Table of lattice parameter c and transverse speed of sound, crystals of space group P2/c that contain oxygen

The table below lists the lattice parameter c and transverse speed of sound of 7 crystals of space group P2/c that contain oxygen, calculated with SevenNet-0 in SevenNet. The mean atomic mass is derived from the formula alone and does not come from the calculations.

| crystal | c (Å) | transverse speed of sound (km/s) | mean atomic mass (u) |
|---|---|---|---|
| NbGaO4 | 5.020 | 3.35 | 37.77 |
| TaAuO4 | 5.118 | 1.54 | 73.65 |
| NbInO4 | 5.221 | 2.94 | 45.29 |
| TaInO4 | 5.224 | 2.75 | 59.96 |
| HfTiO | 5.306 | 2.80 | 80.79 |
| YNbO4 | 5.377 | 3.24 | 40.97 |
| TaVBi2O8 | 6.251 | 2.15 | 64.82 |

Crystals with a higher transverse speed of sound tend to have a lower mean atomic mass. Comparing HfTiO with TaVBi2O8 gives a counterexample. The transverse speed of sound is higher for HfTiO (2.80 km/s against 2.15 km/s), while the mean atomic mass is higher (80.79 u against 64.82 u). Taking the 3 crystals that contain tantalum as a group gives a mean transverse speed of sound of 2.15 km/s, compared with 3.08 km/s for the rest of the table.